**Band gap and ionisation energy for a set of films that contain oxygen**

For 18 films that contain oxygen I computed band gap and ionisation energy at the r2SCAN level in the unnamed plane-wave code. The table gives the values.

```
crystal          crystal structure                     film  band gap (eV)  ionisation energy (eV)
YPO4(110)                 I4_1/amd                    7.3 Å           5.31                     7.6
HfGeO4(001)                 I4_1/a                   10.6 Å           4.48                     7.9
HfO2(100)                   P2_1/c                   10.0 Å           4.21                     7.5
ScHfTaO6(100)               P4_2nm                    7.2 Å           3.86                     7.9
ZrGe2O6(10-11)                   –   12 Å, O at the surface           3.75                     7.4
SiGeO4(001)                 P2_1/c                    9.4 Å           3.51                     7.4
Mg2V2O7(110)                  C2/m                   15.1 Å           3.05                     7.8
TiO2(001)                 P4_2/mnm                    8.8 Å           2.88                     6.6
MgO(110)                 rock salt                   19.3 Å           2.76                     4.8
GaBiTeO6(11-20)               P312                   10.4 Å           2.57                     7.3
NbVO5(010)                      Cm                    9.2 Å           2.08                     7.0
MgNiO3(0001)                   R-3                    4.5 Å           1.84                     4.7
MgZn3O4(100)                     –  11 Å, Mg at the surface           1.81                     5.3
MgVO3(010)                    Cmcm                   10.1 Å           1.59                     5.2
In2O3(010)                    Pbcn                    8.3 Å           0.79                     6.5
Nb2Cu3O8(001)                  P-1                   17.3 Å           0.77                     7.5
CoAgO2(11-20)                 R-3m                    4.3 Å           0.19                     4.8
ZnCdO2(010)                 Pmn2_1                    6.1 Å           0.17                     5.6
```

Of all the crystals, YPO4(110) has the largest band gap, at 5.31 eV, and ZnCdO2(010) has the smallest, at 0.17 eV. Sorting by ionisation energy shows a tendency: the crystals with a higher ionisation energy mostly have a larger band gap. This does not hold for Nb2Cu3O8(001) and MgO(110). Although Nb2Cu3O8(001) has the higher ionisation energy (7.5 eV against 4.8 eV), its band gap of 0.77 eV is smaller than that of MgO(110), 2.76 eV.